# Computed density of states near the Fermi level and change in volume per atom for point defects in crystals that contain tin

Table 1 lists the density of states near the Fermi level and change in volume per atom of 13 point defects in crystals that contain tin, calculated at the PBEsol level with GPAW.

```
crystal,crystal structure,defect,DOS within 0.4 eV of the Fermi level (states/eV per atom),change in volume (%)
Si3Sn,C2/m,25% Ga,0.119,-2.983
Ge4Sn,R3m,"Sb-doped, cell of 30 atoms",0.141,0.784
Si2Ge5Sn,P3m1,"P-doped, cell of 32 atoms",0.149,-0.192
GeSn3C2,P6_3mc,16.7% Ga,0.167,-4.417
Si7Ge3Sn2,P3m1,4.76% P,0.169,-0.280
Si3Ge3SnC,Pm,16.7% As,0.183,0.324
Cu2AgSn,Amm2,25% As,0.275,-1.230
Cu3Ag3Sn2,Pmm2,25% In,0.276,-0.576
Cu3Sn,P6_3/mmc,"Ge-doped, cell of 24 atoms",0.278,-1.758
Cu5AuSn2,Amm2,25% As,0.284,-1.761
CuAu5Sn6,P-3m1,20% Pd,0.365,-2.830
Ni3Cu3Sn2,P-6m2,16.7% Ag,0.536,2.746
Fe2GeSn,P-6m2,11.1% Ga,0.780,-1.129
```

- In the present data, change in volume per atom and density of states near the Fermi level vary largely independently of each other.
- A mean density of states near the Fermi level of 0.155 states/eV per atom is found for the 4 crystals that contain silicon, and one of 0.345 states/eV per atom for all others.
- At 0.780 states/eV per atom, the density of states near the Fermi level of Fe2GeSn with 11.1% Ga is the highest in the table. That of Si3Sn with 25% Ga, 0.119 states/eV per atom, is the lowest.